We calculated density and lattice parameter a for 10 crystals of space group P3m1 with TM, using VASP. The table gives the results.

| crystal | density (g/cm³) | a (Å) |
|---|---|---|
| In3NiAg | 8.78 | 4.533 |
| Cd5HgTe4Se2 | 6.11 | 4.511 |
| In3NiPd | 9.15 | 4.434 |
| In3NiCu | 8.68 | 4.426 |
| BeCd5Te4Se2 | 5.67 | 4.373 |
| AlIn3As3N | 5.45 | 4.016 |
| SiGe3 | 4.74 | 3.918 |
| Ge3C | 5.67 | 3.567 |
| GaBP2 | 3.82 | 3.479 |
| TiSi2C3 | 3.47 | 3.136 |

Crystals with a larger lattice parameter a mostly have a higher density. AlIn3As3N departs from this. Its lattice parameter a is larger than that of Ge3C (4.016 Å against 3.567 Å), yet its density is lower (5.45 g/cm³ against 5.67 g/cm³).